**Calculated electron affinity and ionisation energy of films that contain silver**

Calculated electron affinity and ionisation energy for 11 films that contain silver. Method: r2SCAN. Code: unnamed code.

| crystal | crystal structure | film | electron affinity (eV) | ionisation energy (eV) |
|---|---|---|---|---|
| Cd2Ag3BiO6(010) | C2/m | 5.1 Å | 4.722 | 5.154 |
| AlAgO2(10-10) | P6_3/mmc | 12.5 Å | 3.865 | 5.362 |
| GaInAg2Se4(100) | I-4 | 12.0 Å | 5.134 | 5.890 |
| ThAgPO(100) | P4/nmm | 4.0 Å | 3.591 | 4.062 |
| Na2In3AgS6(010) | C2/m | 5.7 Å | 3.337 | 4.377 |
| CsAg3S2(100) | C2/m | 14.6 Å | 3.313 | 4.136 |
| In2CuAgTe2Se2(100) | C2 | 15.2 Å | 4.212 | 5.141 |
| LaAgSO(100) | P4/nmm | 4.1 Å | 3.187 | 4.920 |
| InAgSe2(110) | I-42d | 10.9 Å | 4.561 | 5.892 |
| BeAg2SnSe4(100) | I-4 | 5.9 Å | 5.297 | 5.498 |
| SrAgBiSe3(010) | P2_1/m | 6.3 Å | 3.784 | 4.907 |

For ionisation energy, InAgSe2(110) is at the top with 5.892 eV and ThAgPO(100) at the bottom with 4.062 eV. Sorting by ionisation energy roughly sorts by electron affinity too. A higher ionisation energy mostly goes with a larger electron affinity. LaAgSO(100) and ThAgPO(100) go against this. Ionisation energy: 4.920 eV for LaAgSO(100), 4.062 eV for ThAgPO(100). Electron affinity: 3.187 eV for LaAgSO(100), 3.591 eV for ThAgPO(100). So LaAgSO(100) has the higher ionisation energy but the smaller electron affinity. Another exception: InAgSe2(110) against BeAg2SnSe4(100). The ionisation energy of InAgSe2(110) is higher, 5.892 eV against 5.498 eV. Its electron affinity is still smaller, 4.561 eV against 5.297 eV. Split the table. The 5 crystals that contain selenium have a mean ionisation energy of 5.466 eV. The remaining ones have 4.668 eV.